This section reports the change in volume per atom and distance to the site's neighbours of 16 niobium-doped crystals. The values were calculated with SevenNet, using SevenNet-l3i5.

```
crystal   crystal structure                      defect  change in volume (%)  mean distance to neighbours (Å)
ZrO2                 P2_1/c  Nb-doped, cell of 24 atoms                 -1.10                             2.14
Zr3GeO8               I-42m  Nb-doped, cell of 24 atoms                 -0.69                             1.95
Zr3TiO8               I-42m  Nb-doped, cell of 48 atoms                 -0.33                             1.94
Ta2VO6             P4_2/mnm  Nb-doped, cell of 36 atoms                  0.12                             2.02
ZrTaC2               P4/mmm  Nb-doped, cell of 32 atoms                  0.18                             2.31
YTaO4                  C2/c  Nb-doped, cell of 24 atoms                  0.27                             1.92
InGaZnO4                R3m  Nb-doped, cell of 28 atoms                  0.60                             2.12
Li2ZrWO6                 R3  Nb-doped, cell of 40 atoms                  0.73                             2.02
TiCr2           cubic Laves  Nb-doped, cell of 24 atoms                  0.75                             2.89
ReWO6                P4/mbm  Nb-doped, cell of 32 atoms                  0.79                             1.98
TiSi                   Cmmm  Nb-doped, cell of 32 atoms                  0.98                             2.81
YVO4               I4_1/amd  Nb-doped, cell of 36 atoms                  1.48                             1.86
SrTiO3     cubic perovskite  Nb-doped, cell of 40 atoms                  1.57                             2.00
Cu                      fcc  Nb-doped, cell of 27 atoms                  2.16                             2.60
WO3                  P4/ncc  Nb-doped, cell of 32 atoms                  2.17                             1.96
TiO2               P4_2/mnm  Nb-doped, cell of 24 atoms                  2.21                             2.02
```

The smallest distance to the site's neighbours was calculated for Nb-doped YVO4, 1.86 Å, whereas Nb-doped TiCr2 reaches the largest distance to the site's neighbours in the set, 2.89 Å. When the change in volume per atom is compared with the distance to the site's neighbours across the table, no systematic trend emerges. For Nb-doped ZrO2 and Nb-doped InGaZnO4, the distances to the site's neighbours agree closely (2.14 Å and 2.12 Å), while the change in volume per atom is -1.10 % for the first and 0.60 % for the second.